**Crystals of space group C2/m and their formation energies**

The table below lists the formation energies of 11 crystals of space group C2/m, as calculated with PBE in VASP. The column for mean atomic mass follows from the formula of each crystal and does not depend on the calculations.

```
crystal     formation energy (eV/atom)  mean atomic mass (u)
W2Mo5                           -0.002                121.06
ZrTi3O8                         -3.115                 30.23
Sc3Ga2InN6                      -0.822                 39.43
Sc8P3I3                         -0.822                 59.52
ErYCoGe2                        -0.764                 92.07
ZnWO3                           -1.615                 59.44
Hf2Nb5N7                        -1.241                 65.68
In2Cu3Sn2                        0.125                 93.96
Zn6CdO7                         -1.227                 44.05
AgPTe3                           0.093                104.33
Er3NiSi3                        -0.831                 92.10
```

As a rule, those crystals whose formation energy is higher also have a mean atomic mass that is higher. Not every crystal fits. Sc3Ga2InN6 has a higher formation energy than Hf2Nb5N7 (-0.822 eV/atom against -1.241 eV/atom), but a lower mean atomic mass (39.43 u against 65.68 u).